# Results for point defects in crystals that contain niobium: density of states near the Fermi level and defect formation energy

We calculate the density of states near the Fermi level and defect formation energy of 15 point defects in crystals that contain niobium with PBE in GPAW, and the table below gives the results.

```
crystal     crystal structure                                                                     defect  DOS within 0.4 eV of the Fermi level (states/eV per atom)  defect formation energy (eV)
Hf2Ti3NbC6               C2/m                                 Ti vacancy (site 2 of 2), cell of 23 atoms                                                        0.3                          8.47
HfTaNbC3                 P3m1                                               Nb vacancy, cell of 23 atoms                                                        0.3                          5.70
NbC                    I4/mmm  C interstitial, +1.6% biaxial strain in the (001) plane, cell of 33 atoms                                                        0.4                          5.42
Ta2NbN3                 P-6m2                        N vacancy (next to 3 Nb and 3 Ta), cell of 23 atoms                                                        0.3                          4.49
Nb4AsP3                    Cm                                 Nb vacancy (site 2 of 4), cell of 23 atoms                                                        0.5                          4.26
NbSiC2                 P6_3mc                                               Si vacancy, cell of 31 atoms                                                        0.4                          4.00
Nb4CoP                 P4/mcc                                               Nb vacancy, cell of 23 atoms                                                        0.9                          3.02
Nb2GaC               P6_3/mmc                                               Ga vacancy, cell of 31 atoms                                                        0.5                          2.67
TaNbAl6                P4/mmm                                               Nb vacancy, cell of 31 atoms                                                        0.3                          2.52
Ti3NbSi4                 Pmmm                                               Nb vacancy, cell of 31 atoms                                                        0.6                          1.55
Ti2TaNbSi4               Pmmm                                        Si-on-Nb antisite, cell of 32 atoms                                                        0.6                          1.33
Ta2NbC3                I4/mmm                        C vacancy (next to 1 Nb and 5 Ta), cell of 29 atoms                                                        0.4                          0.61
NbWSi4                   C2/m                                         W-on-Nb antisite, cell of 36 atoms                                                        0.3                          0.43
Ti2Ta2NbC5               C2/m                  C vacancy (next to 1 Nb, 2 Ta and 3 Ti), cell of 29 atoms                                                        0.3                          0.42
TiNbC2                   R-3m                                        Ti-on-Nb antisite, cell of 28 atoms                                                        0.3                         −0.51
```

The defect formation energy is highest for the Ti vacancy in Hf2Ti3NbC6, at 8.47 eV, and lowest for the Ti-on-Nb antisite in TiNbC2, at −0.51 eV. We find no clear link between defect formation energy and density of states near the Fermi level here. The defects carry no charge, and the energies assume exchange of atoms with the pure elements.